**Overview of longitudinal speed of sound, bulk modulus, transverse speed of sound and Poisson's ratio in crystals that contain gallium**

Calculated with GFN1-xTB in tblite 0.8.0, the longitudinal speed of sound, bulk modulus, transverse speed of sound and Poisson's ratio of 13 crystals that contain gallium are collected in the table below. These results do not establish that all of the crystals can be made, and some exist only on paper.

| crystal | longitudinal speed of sound (km/s) | bulk modulus (GPa) | transverse speed of sound (km/s) | Poisson's ratio |
|---|---|---|---|---|
| AlGa3O6 (R3) | 5.6 | 138.10 | 2.13 | 0.4171 |
| Ga2InP3 (P3m1) | 5.4 | 71.10 | 2.92 | 0.2894 |
| AlGa3In2AsP5 (Cm) | 5.3 | 70.00 | 2.83 | 0.2952 |
| Ga2In2AsP3 (Cmm2) | 4.8 | 69.51 | 2.47 | 0.3218 |
| Al2Ga2SbP3 (Pm) | 5.6 | 68.79 | 3.03 | 0.2878 |
| Al5GaAs3P3 (P31m) | 5.8 | 67.92 | 3.17 | 0.2885 |
| AlGa3SbP3 (R3m) | 5.2 | 67.85 | 2.80 | 0.3000 |
| Al7Ga2As6P3 (Cm) | 5.4 | 67.55 | 2.89 | 0.3028 |
| Al4Ga2As5P (P3m1) | 5.1 | 64.41 | 2.75 | 0.2948 |
| Al2Ga4As5P (P3m1) | 4.8 | 60.98 | 2.59 | 0.2885 |
| Al2Ga2SbAs3 (Cmm2) | 4.4 | 60.26 | 2.20 | 0.3330 |
| Ga4InAs5 (I-4) | 4.3 | 59.89 | 2.26 | 0.3043 |
| AlGa5As4P2 (P1) | 4.7 | 56.39 | 2.60 | 0.2744 |

The highest bulk modulus in the table belongs to AlGa3O6 (138.10 GPa), the lowest to AlGa5As4P2 (56.39 GPa). As a rule, a higher longitudinal speed of sound goes with a higher bulk modulus in this table, though not in every case. Compared with Ga2In2AsP3, Al7Ga2As6P3 has the higher longitudinal speed of sound (5.4 km/s against 4.8 km/s), yet its bulk modulus, at 67.55 GPa against 69.51 GPa, is lower. Of the crystals in the table, 9 contain arsenic. Their mean bulk modulus is 64.10 GPa, while the remaining ones average 86.46 GPa.